## Outward shift of the neighbours and maximum shift of a host atom of point defects in crystals that contain tin

The table lists the outward shift of the neighbours and maximum shift of a host atom of 16 point defects in crystals that contain tin. The values were calculated with PET-OMat-S in UPET.

| crystal | crystal structure | defect | mean outward shift of neighbours (Å) | max. shift of a host atom (Å) |
|---|---|---|---|---|
| SiSn5 | P-3m1 | Sn vacancy (site 5 of 5), cell of 35 atoms | -0.61 | 0.670 |
| Hg4GeSnSe8 | C2 | Hg vacancy (site 3 of 3), cell of 27 atoms | -0.33 | 1.220 |
| NiCuAgSn | P2_1/m | Sn vacancy, cell of 31 atoms | -0.29 | 2.546 |
| Si5Sn2 | R3m | Si-on-Sn antisite (site 1 of 4), cell of 42 atoms | -0.19 | 0.190 |
| Cu5AgSn2 | Pmm2 | Sn vacancy (site 1 of 2), cell of 31 atoms | -0.11 | 0.245 |
| Ti3Sn | Cu3Au type | Ti-on-Sn antisite, cell of 32 atoms | -0.07 | 0.073 |
| SnPb4S5 | Immm | S vacancy (site 3 of 3), cell of 29 atoms | -0.04 | 0.201 |
| AuPd3Sn2 | P-3m1 | Pd vacancy (14-fold site), cell of 35 atoms | -0.03 | 0.159 |
| In2SnTe | I-42d | In-on-Sn antisite, cell of 32 atoms | -0.02 | 0.060 |
| Cu2AuPd6Sn3 | Pmmm | Cu vacancy, cell of 23 atoms | -0.01 | 0.114 |
| Li2AgSn | Heusler | Li-on-Sn antisite, cell of 32 atoms | 0.03 | 0.027 |
| Zn3Sn2PbP6 | P-4m2 | P vacancy (site 3 of 3), cell of 23 atoms | 0.04 | 0.400 |
| KInSn | half-Heusler | Sn vacancy, cell of 23 atoms | 0.07 | 0.731 |
| Zr2Sn2SeS7 | Cm | Sn-on-S antisite (site 2 of 5), cell of 24 atoms | 0.14 | 0.411 |
| BaSn2PbO6 | Amm2 | Sn vacancy, cell of 29 atoms | 0.17 | 0.845 |
| Si4SnC5 | I-4m2 | Si-on-C antisite (site 1 of 3), cell of 50 atoms | 0.26 | 0.257 |

The maximum shift of a host atom ranges from 0.027 Å for the Li-on-Sn antisite in Li2AgSn to 2.546 Å for the Sn vacancy in NiCuAgSn. No clear link between the maximum shift of a host atom and the outward shift of the neighbours appears in these data. The 3 crystals that contain copper have a mean maximum shift of a host atom of 0.968 Å. The others have a mean of 0.403 Å.